## Screening sulfur vacancies by defect formation energy, outward shift of the neighbours and maximum shift of a host atom

The table below lists the defect formation energy, outward shift of the neighbours and maximum shift of a host atom of 13 sulfur vacancies, calculated with PET-OMat-S in UPET.

```
crystal     crystal structure                                                                 defect  defect formation energy (eV)  mean outward shift of neighbours (Å)  max. shift of a host atom (Å)
Na2S             antifluorite                                            S vacancy, cell of 47 atoms                           0.8                                  0.11                            0.1
TiSn3S8                  R-3m                             S vacancy (next to 3 Sn), cell of 23 atoms                           0.9                                  0.07                            0.4
Zn3CS                     R32                                            S vacancy, cell of 29 atoms                           2.9                                 −0.23                            0.3
MgZnCd2S4                P3m1                    S vacancy (next to 1 Cd and 3 Mg), cell of 31 atoms                           3.5                                 −0.21                            0.8
Y2CS                     R-3m                                            S vacancy, cell of 27 atoms                           4.0                                  0.05                            0.1
PbS                    I4/mmm  S vacancy, +2.25% biaxial strain in the (001) plane, cell of 31 atoms                           1.2                                 −0.02                            0.0
Bi3SbTe3S3                  –             S vacancy (next to 5 Bi and 1 Sb), sheet, cell of 19 atoms                           1.8                                 −0.14                            0.3
Mg8SeS7                  P3m1                              S vacancy (site 1 of 7), cell of 47 atoms                           4.3                                 −0.20                            0.3
Zr2TiSnS8                C2/m                    S vacancy (next to 1 Sn and 2 Zr), cell of 23 atoms                           1.2                                  0.11                            0.5
MgTiS3                     Cm                    S vacancy (next to 3 Mg and 1 Ti), cell of 29 atoms                           1.4                                  0.37                            0.6
SiSn3S8                     –                       S vacancy (site 2 of 3), sheet, cell of 23 atoms                           1.2                                  0.10                            0.6
Mg3Zn3SeS5               P3m1                              S vacancy (site 3 of 5), cell of 35 atoms                           4.2                                 −0.20                            0.2
MgCd2S3                  P3m1                    S vacancy (next to 1 Cd and 3 Mg), cell of 23 atoms                           3.5                                 −0.17                            0.8
```

The largest outward shift of the neighbours in the table, 0.37 Å, is found for the S vacancy in MgTiS3. At the other end, the S vacancy in Zn3CS has the smallest outward shift of the neighbours, −0.23 Å. In this set, a larger outward shift of the neighbours generally comes with a lower defect formation energy, although the relation is not strict.

The trend has exceptions. The S vacancy in MgTiS3 has a larger outward shift of the neighbours than the S vacancy in TiSn3S8 (0.37 Å against 0.07 Å), yet its defect formation energy, 1.4 eV, is higher than that of the S vacancy in TiSn3S8, 0.9 eV. The 3 crystals that contain titanium have a mean outward shift of the neighbours of 0.18 Å, compared with −0.09 Å for the rest. The defects are neutral, and their energies are for atoms exchanged with the pure elements.